Calculated density, longitudinal speed of sound and elastic constant C12 for crystals of three elements

This page collects calculated density, longitudinal speed of sound and elastic constant C12 for 12 crystals of three elements. The calculations used PBEsol in VASP.

\begin{tabular}{lrrrr}
\hline
crystal & structure & density (g/cm³) & longitudinal speed of sound (km/s) & C12 (GPa) \\
\hline
AlGa2N3 & P-3m1 & 6.38 & 8.6 & 126.2 \\
TaAlRu2 & Heusler & 11.86 & 6.2 & 162.7 \\
ZnHgSe2 & P3m1 & 6.88 & 3.4 & 43.8 \\
W3MoO12 & P4/mmm & 6.33 & 8.1 & 47.2 \\
ScPO4 & I4\_1/amd & 3.70 & 8.7 & 44.3 \\
CaLiSb & P4/nmm & 3.84 & 4.5 & 14.2 \\
Rh2WMo & P4/mmm & 14.03 & 6.2 & 100.0 \\
Mg3ZnSe4 & Pm-3m & 4.77 & 5.1 & 38.9 \\
CsZnBr3 & P6\_3/mmc & 4.72 & 2.3 & 9.8 \\
Ti2TaRu3 & P4/mmm & 11.02 & 5.9 & 146.0 \\
CdSe3C & R-3c & 5.25 & 3.5 & 45.2 \\
GaCd3N & Pm-3m & 7.37 & 3.6 & 63.6 \\
\hline
\end{tabular}

Where the density is higher, the elastic constant C12 is usually higher too. An example against the trend: ZnHgSe2 has a density of 6.88 g/cm³, W3MoO12 one of 6.33 g/cm³. The elastic constant C12 of ZnHgSe2 is 43.8 GPa, which is lower than 47.2 GPa for W3MoO12.

The tendency also fails for Rh2WMo and Ti2TaRu3. Rh2WMo has a higher density than Ti2TaRu3 (14.03 g/cm³ vs. 11.02 g/cm³). Its elastic constant C12, however, is lower than that of Ti2TaRu3 (100.0 GPa vs. 146.0 GPa). Averaged over the 3 crystals that contain zinc, the elastic constant C12 is 30.8 GPa. For the rest it is 83.3 GPa. Compare AlGa2N3 and W3MoO12. The density is almost equal (6.38 g/cm³ and 6.33 g/cm³). The elastic constant C12 is clearly different (126.2 GPa and 47.2 GPa). TaAlRu2 has the highest elastic constant C12 here (162.7 GPa). CsZnBr3 has the lowest (9.8 GPa).